## Point defects in crystals that contain iridium, calculated change in volume per atom, density of states near the Fermi level and distance to the site's neighbours

Listed are 20 point defects in crystals that contain iridium with their change in volume per atom, density of states near the Fermi level and distance to the site's neighbours, all computed at the PBEsol level in the unnamed code.

| crystal | crystal structure | defect | change in volume (%) | DOS within 0.4 eV of the Fermi level (states/eV per atom) | mean distance to neighbours (Å) |
|---|---|---|---|---|---|
| Al3Ir | P6_3/mmc | 25% Co | -2.2 | 0.24 | 2.612 |
| Ir3S8 | R-3 | N-doped, cell of 33 atoms | -2.0 | 0.25 | 2.030 |
| AgIrSi2 | Pmn2_1 | 12.5% Co | -1.1 | 0.36 | 2.606 |
| V3Ir | Pm-3n | Co-doped, cell of 32 atoms | -0.9 | 0.86 | 2.604 |
| ThIr3B2 | P6/mmm | Fe-doped, cell of 36 atoms | -0.9 | 0.43 | 2.161 |
| Al4NiIr2Ru | R-3m | 25% Fe | -0.5 | 0.52 | 2.562 |
| ZrHf4Ti2IrSi8 | Pm | Ni-doped, cell of 32 atoms | -0.2 | 0.43 | 2.605 |
| VIr | P4/mmm | Pt-doped, cell of 32 atoms | 0.2 | 1.03 | 2.692 |
| CrIr3 | Cu3Au type | Pt-doped, cell of 32 atoms | 0.3 | 0.76 | 2.689 |
| Ir | fcc | As-doped, cell of 36 atoms | 0.3 | 0.95 | 2.728 |
| ThIrSi3 | I4mm | 3.7% Ga, −2% biaxial strain in the (001) plane | 0.3 | 0.39 | 2.556 |
| Ni3IrSi4 | Pm | 6.25% Al | 0.3 | 0.28 | 2.505 |
| TiIrO4 | Cmmm | 6.25% N | 0.4 | 0.36 | 1.953 |
| Ti3In3Ir2 | P-62m | Nb-doped, cell of 24 atoms | 0.4 | 0.55 | 2.903 |
| NiIr2RuSi8 | Cmmm | Zn-doped, cell of 24 atoms | 0.6 | 0.28 | 2.506 |
| NbIr | P4/mmm | Zr-doped, cell of 32 atoms | 0.7 | 0.83 | 2.856 |
| Ga3In5Ir4 | P-43m | Sn-doped, cell of 24 atoms | 1.3 | 0.46 | 2.694 |
| AlIr | CsCl type | 6.25% Pb | 2.8 | 0.52 | 2.693 |
| TaIrO4 | Pmn2_1 | 25% Sb | 2.9 | 0.28 | 2.232 |
| Mn2IrGe | F-43m | 25% Sb | 3.3 | 0.73 | 2.624 |

Distance to the site's neighbours and density of states near the Fermi level tend to rise together: a larger distance to the site's neighbours mostly means a higher density of states near the Fermi level. Al3Ir with 25% Co is an exception: its distance to the site's neighbours is larger than that of Fe-doped ThIr3B2 (2.612 Å against 2.161 Å), yet its density of states near the Fermi level is lower (0.24 states/eV per atom against 0.43 states/eV per atom). Another exception concerns Sn-doped Ga3In5Ir4, whose distance to the site's neighbours of 2.694 Å is larger than the 2.604 Å of Co-doped V3Ir, but whose density of states near the Fermi level of 0.46 states/eV per atom is lower than the 0.86 states/eV per atom of Co-doped V3Ir. The distance to the site's neighbours of AgIrSi2 with 12.5% Co (2.606 Å) nearly matches that of Co-doped V3Ir (2.604 Å), while the density of states near the Fermi level differs clearly, 0.36 states/eV per atom against 0.86 states/eV per atom.